Calculated outward shift of the neighbours and maximum shift of a host atom of point defects in crystals that contain gallium

For 9 point defects in crystals that contain gallium we ran PBEsol calculations in VASP. The table shows the resulting outward shift of the neighbours and maximum shift of a host atom.

```
crystal,crystal structure,defect,mean outward shift of neighbours (Å),max. shift of a host atom (Å)
AlGa2Sb2As,P3m1,"Al-on-As antisite, cell of 24 atoms",-0.010,0.067
AlGa2InP4,P-4m2,"Ga-on-In antisite, cell of 32 atoms",-0.135,0.136
GaIn3N4,P-43m,"Ga-on-In antisite, cell of 32 atoms",-0.161,0.161
Ga2SbP,P-4m2,"P-on-Sb antisite, +1% biaxial strain in the (001) plane, cell of 32 atoms",-0.198,0.199
AlGaB2N4,Amm2,"N vacancy (next to 2 Al and 2 B), cell of 31 atoms",0.028,0.246
Ga6Sb3As2P,Pm,"Ga vacancy (site 4 of 6), cell of 23 atoms",-0.149,0.296
GaIn3AsN3,P3m1,"N vacancy (next to 4 In), cell of 31 atoms",-0.214,0.911
Ga5Sb2As3,Cm,"As vacancy (site 1 of 3), cell of 29 atoms",-0.357,0.926
GaInTeSe,–,"In vacancy, sheet, cell of 35 atoms",-0.833,1.283
```

The outward shift of the neighbours ranges from −0.833 Å for the In vacancy in GaInTeSe up to 0.028 Å for the N vacancy in AlGaB2N4. On the whole, a larger maximum shift of a host atom goes with a smaller outward shift of the neighbours in this table. Expect some exceptions. Not every pair follows this. For the N vacancy in AlGaB2N4 the maximum shift of a host atom is 0.246 Å and the outward shift of the neighbours is 0.028 Å. For the Ga-on-In antisite in AlGa2InP4 they are 0.136 Å and −0.135 Å. So the larger maximum shift of a host atom here comes with the larger outward shift of the neighbours. Averaged over the 3 crystals that contain aluminium, the outward shift of the neighbours is −0.039 Å, compared with −0.319 Å for the rest.